What follows is a table of minimum direct gaps for 10 crystals that contain silicon, computed with FLEUR at the PBE level. Structural relaxation was done in a separate, earlier step with PBEsol, and the values here were computed on the resulting structures. The mean atomic mass in the table is not a result of the calculations but follows directly from the chemical formula.

| crystal | mean atomic mass (u) | minimum direct gap (eV) |
|---|---|---|
| SiGeSn2O8 (Cmmm) | 38.84 | 1.50 |
| Ru4Si3Ge (R3) | 70.15 | 0.29 |
| SiGe (P-6m2) | 50.36 | 0.67 |
| Mg4SiSnO8 (F-43m) | 26.57 | 3.25 |
| MgSiO3 (R32) | 20.08 | 5.38 |
| Mg2SiGeO6 (R3) | 24.53 | 4.89 |
| Hf2TiSiO8 (I-4m2) | 46.74 | 3.85 |
| Y2Pd2SiTe (R3m) | 91.06 | 0.58 |
| HfSi3O8 (C2/m) | 32.56 | 3.53 |
| Si5GeN8 (R-3m) | 23.22 | 2.49 |

The minimum direct gap ranges from 0.29 eV for Ru4Si3Ge up to 5.38 eV for MgSiO3. Across the table, crystals with a higher mean atomic mass tend to have a smaller minimum direct gap, although the trend is not strict. Set against Si5GeN8, Hf2TiSiO8 breaks the pattern: with 46.74 u its mean atomic mass is higher than the 23.22 u of Si5GeN8, but with 3.85 eV its minimum direct gap is larger than the 2.49 eV of Si5GeN8. The mean minimum direct gap is 3.73 eV among the 6 crystals that contain oxygen and 1.01 eV among the rest.

Whether every crystal in this set can be made is not something these calculations reveal, and some of the structures exist only on paper.